# Table: surface energy and mean nearest-neighbour distance of films with (110) faces

Calculations with PBE in the unnamed plane-wave code gave the surface energy and mean nearest-neighbour distance listed here. The table holds 9 films with (110) faces.

| crystal | crystal structure | film | surface energy (J/m²) | mean nearest-neighbour distance (Å) |
|---|---|---|---|---|
| MgO(110) | rock salt | 9.0 Å | 2.13 | 2.05 |
| MgZnSe2(110) | P4/mmm | 13.6 Å | 0.23 | 2.64 |
| Ti2AlGa(110) | Pmmm | 4.6 Å | 1.68 | 2.75 |
| HfSi2(110) | Cmcm | 3.6 Å | 1.92 | 2.47 |
| WMoN(110) | P2/m | 9.9 Å | 2.26 | 2.11 |
| AlP(110) | zinc blende | 15.5 Å | 0.90 | 2.36 |
| BaSrPt2Sb6(110) | Amm2 | 5.3 Å | 0.21 | 2.80 |
| RbKCl2(110) | P4/mmm | 19.7 Å | 0.10 | 3.23 |
| Hf3CN2(110) | I4/mmm | 11.4 Å | 1.56 | 2.23 |

Sort the crystals by surface energy. The mean nearest-neighbour distance then mostly falls along the list. So a higher surface energy tends to go with a smaller mean nearest-neighbour distance. Compare Ti2AlGa(110) with AlP(110). Ti2AlGa(110) has the higher surface energy: 1.68 J/m² against 0.90 J/m². Its mean nearest-neighbour distance is larger, though: 2.75 Å against 2.36 Å. WMoN(110) has the highest surface energy, at 2.26 J/m². RbKCl2(110) has the lowest, at 0.10 J/m².